**Crystals that contain beryllium and their effective hole mass and band gap**

Calculations with PBEsol in GPAW gave the effective hole mass and band gap of 9 crystals that contain beryllium. The table shows the results. Band gaps from PBEsol are typically below the measured values. The calculations say nothing about whether these crystals can be made. Some of them exist only on paper.

```
crystal     structure  hole mass (mₑ)  band gap (eV)
VBe2BO6            R3            1.83           2.90
ZnBe2H6          C222            1.11           4.90
BeO          wurtzite            0.93           7.44
Zn2BeS3          Imm2            0.45           2.86
BeCd3Se2S2       P3m1            0.33           0.83
ZnBeTeS            Cm            0.31           1.63
MgBe3Ge4P8         C2            0.30           0.85
BeSiAs2         I-42d            0.21           0.92
BeGeAs2         I-42d            0.18           0.55
```

The band gap tends to follow the effective hole mass. When the effective hole mass is larger, the band gap is mostly larger. VBe2BO6 and BeO break the pattern. The effective hole mass is 1.83 mₑ for VBe2BO6 and 0.93 mₑ for BeO. The band gap is 2.90 eV for VBe2BO6 and 7.44 eV for BeO, so that of VBe2BO6 is smaller. BeCd3Se2S2 likewise goes against the tendency when set beside BeSiAs2. Its effective hole mass of 0.33 mₑ exceeds the 0.21 mₑ of BeSiAs2. However, the band gap of BeCd3Se2S2 is smaller: 0.83 eV, against 0.92 eV for BeSiAs2. In this table, the band gap of BeO is the largest, at 7.44 eV. That of BeGeAs2 is the smallest, at 0.55 eV.